**A table of crystals that contain cadmium with their effective electron mass and effective hole mass**

In the table, 13 crystals that contain cadmium appear with their effective electron mass and effective hole mass. Each value was calculated with PBEsol in GPAW with local orbitals.

```
crystal	structure	electron mass (mₑ)	hole mass (mₑ)
Be3CdSe3S	R3m	0.33	0.46
BeCdSeS	P3m1	0.15	0.34
Zn2CdSeS2	Imm2	0.12	0.29
MgCdTe2	P-4m2	0.12	0.27
Zn2CdHgS4	P1	0.11	0.27
Zn3CdSe3S	R3m	0.10	0.25
BeCd2Se3	I-4m2	0.11	0.23
MgCd2Te2Se	P3m1	0.09	0.21
MgZnCd2Te4	Pmm2	0.09	0.21
Cd4Te2SeS	Cm	0.06	0.18
ZnCdTe2	P-4m2	0.07	0.16
ZnCd2Se3	I-4m2	0.06	0.16
Cd3HgSeS3	P3m1	0.05	0.15
```

In this set, the effective electron mass ranged from 0.05 mₑ for Cd3HgSeS3 to 0.33 mₑ for Be3CdSe3S. When the crystals were compared by effective hole mass and by effective electron mass, a larger effective hole mass was mostly matched by a larger effective electron mass. One exception was Cd4Te2SeS. Its effective hole mass of 0.18 mₑ was larger than the 0.16 mₑ of ZnCdTe2, but its effective electron mass of 0.06 mₑ was smaller than the 0.07 mₑ of ZnCdTe2. Taking only the 3 crystals that contain beryllium, we obtained a mean effective electron mass of 0.20 mₑ, compared with 0.09 mₑ for all others.